Calculated mean nearest-neighbour distance, density and band gap for crystals that contain phosphorus

We look at 13 crystals that contain phosphorus in this table. The mean nearest-neighbour distance, density and band gap were calculated with PBEsol, using CP2K. Unlike the other columns, the mean atomic mass depends only on the formula.

```
crystal      structure  mean nearest-neighbour distance (Å)  density (g/cm³)  mean atomic mass (u)  band gap (eV)
K4ZnP2            R-3m                                 2.82              2.0                  40.5           0.98
AlIn4P5            R3m                                 2.50              4.3                  64.1           0.79
YPb2PS6          Fm-3m                                 2.50              5.4                  72.7           0.00
Al2GaInAs3P       Amm2                                 2.47              4.3                  61.8           0.31
Ga7Sb3As2P2         P1                                 2.46              5.1                  76.1           0.27
BaFe2AsP          I4mm                                 2.44              6.4                  71.0           0.00
Ga4As3P          P-43m                                 2.41              5.0                  66.8           0.53
Al2GaIn2P5         R3m                                 2.40              3.7                  50.8           1.03
In6SbAsP2N2       P3m1                                 2.40              5.6                  81.3           0.00
CdSiP2             R3m                                 2.30              3.8                  50.6           0.00
Ti4P2C           P-62m                                 2.22              4.7                  37.9           0.00
B4SbAsP2          Pmm2                                 2.03              4.6                  37.7           0.58
YPO4          I4_1/amd                                 1.68              4.3                  30.6           5.84
```

Crystals with a larger band gap tend to have a lower density. The tendency does not always hold. For Ga4As3P the band gap is 0.53 eV, for CdSiP2 it is 0.00 eV. The density of Ga4As3P is 5.0 g/cm³, which is higher than the 3.8 g/cm³ of CdSiP2. Calculations like these do not tell us whether all of these crystals can be made. Some exist only on paper.